A table of crystals of space group Pm with their minimum direct gaps

For 7 crystals of space group Pm, the minimum direct gaps were calculated with vdW-DF-C09, using SIESTA, and are collected in the table that follows. The geometries were not optimized anew: they had been relaxed beforehand with PBE+D3(BJ). The column of mean atomic masses is derived from the formulas and not from the calculations.

| crystal | mean atomic mass (u) | minimum direct gap (eV) |
|---|---|---|
| GeSnSe2S2 | 68.9 | 0.374 |
| Mo4Se5S3 | 72.9 | 1.205 |
| LuVAs2Cl2 | 74.4 | 0.583 |
| W2SeS3 | 90.5 | 1.604 |
| SnPb3O4 | 100.5 | 1.535 |
| ScBiSb2Te3Se3 | 111.7 | 0.826 |
| CdGeI4 | 115.4 | 2.213 |

On the whole, crystals with a higher mean atomic mass also have a larger minimum direct gap. Consider, as a counterexample, ScBiSb2Te3Se3 and W2SeS3. The mean atomic mass is 111.7 u for ScBiSb2Te3Se3 and 90.5 u for W2SeS3, whereas the minimum direct gap is 0.826 eV and 1.604 eV, so the minimum direct gap of ScBiSb2Te3Se3 is smaller despite its higher mean atomic mass. These calculations say nothing about whether all of the crystals can be made. Some are purely hypothetical and exist only on paper.